### Calculated formation energy, net spin moment per atom and volume per atom for crystals that contain boron

Below are the formation energy, net spin moment per atom and volume per atom for 7 crystals that contain boron. All values are my own calculations, done with PBE+U in VASP 6.6.1.

| crystal | structure | formation energy (eV/atom) | net moment per atom (μB) | volume per atom (Å³) |
|---|---|---|---|---|
| CrBO3 | R-3c | -2.617 | 0.60 | 9.1 |
| Gd2Ir5B4 | Pbam | -0.454 | 1.28 | 13.5 |
| Eu2MgSi2B | Fddd | -0.230 | 2.39 | 22.1 |
| Mn3Co3B4O12 | R3 | -2.206 | 0.27 | 11.5 |
| GdNi4B | P6/mmm | -0.455 | 1.17 | 12.6 |
| Gd3WSiB6 | Cmcm | -0.465 | 1.96 | 13.0 |
| CsMnBO3 | P2_13 | -2.414 | 0.00 | 16.7 |

As a rule in this table, a larger net spin moment per atom goes together with a higher formation energy. One pair that does not fit is CrBO3 (net spin moment per atom 0.60 μB, formation energy -2.617 eV/atom) and Mn3Co3B4O12 (net spin moment per atom 0.27 μB, formation energy -2.206 eV/atom). The net spin moment per atom of CrBO3 is larger, and still its formation energy is lower. The 3 crystals that contain oxygen have a mean net spin moment per atom of 0.29 μB, the others one of 1.70 μB. The net spin moment per atom ranges from 0.00 μB for CsMnBO3 to 2.39 μB for Eu2MgSi2B.

These calculations do not tell me whether all of these crystals can be made. Some of them exist only on paper.